### Comparing volumes per atom across crystals that contain hydrogen

In this section we compare 11 crystals that contain hydrogen. With PBE+D3(BJ) in VASP, we calculate their volumes per atom, which the table lists. We obtain the mean atomic mass from the formula, not from the calculations.

\begin{tabular}{lrr}
\hline
crystal & mean atomic mass (u) & volume per atom (Å³) \\
\hline
BaH4 (R-3m) & 28.27 & 12.55 \\
Na3HSe (Pm-3m) & 29.79 & 17.47 \\
Rb2HgHF2 (P4/mmm) & 68.42 & 26.04 \\
CoH (rock salt) & 29.97 & 6.13 \\
HBr (Cmc2\_1) & 40.46 & 22.43 \\
RbH (rock salt) & 43.24 & 26.17 \\
CaHBr (P4/nmm) & 40.33 & 18.97 \\
Li3TeH (Pm-3m) & 29.89 & 13.48 \\
HSe12 (C2) & 72.97 & 22.99 \\
H16CO7 (P1) & 5.84 & 11.32 \\
HCl4 (Pm-3m) & 28.56 & 16.88 \\
\hline
\end{tabular}

- At 26.17 Å³, the volume per atom of RbH is the largest volume per atom in the table. The smallest volume per atom belongs to CoH, with 6.13 Å³.
- Crystals with a larger volume per atom tend to have a higher mean atomic mass as well.
- The trend breaks for HCl4 and CoH. Although the volume per atom of HCl4 is larger (16.88 Å³, compared with 6.13 Å³ for CoH), the mean atomic mass of HCl4 is lower (28.56 u, compared with 29.97 u).